Listed below are 8 crystals that contain gold with their volume per atom and density. The values were calculated in CP2K 2026.2 at the rev-vdW-DF2 level.

| crystal | structure | volume per atom (Å³) | density (g/cm³) |
|---|---|---|---|
| AlAuTe2 | I-42d | 30.8 | 6.46 |
| InAuTeS | I2_12_12_1 | 29.0 | 6.76 |
| AuBiS2 | P3m1 | 27.0 | 7.22 |
| AuBr | P4_2/ncm | 27.7 | 8.29 |
| Ga2Au | antifluorite | 19.6 | 9.49 |
| AuSn | NiAs type | 24.1 | 10.87 |
| Nb3Au | Pm-3n | 17.8 | 11.08 |
| CuAu | P4/mmm | 14.8 | 14.65 |

No crystal in the table had a density above that of CuAu, which was 14.65 g/cm³, or below that of AlAuTe2, which was 6.46 g/cm³. Crystals with a larger volume per atom mostly had a lower density.

One counterexample was AuBr, whose volume per atom of 27.7 Å³ was larger than that of AuBiS2, at 27.0 Å³. Its density, 8.29 g/cm³, was nevertheless higher than the 7.22 g/cm³ found for AuBiS2. AuBr was denser than AuBiS2 despite its larger volume per atom. Its mean atomic mass of 138 u, against 118 u for AuBiS2, accounted for this.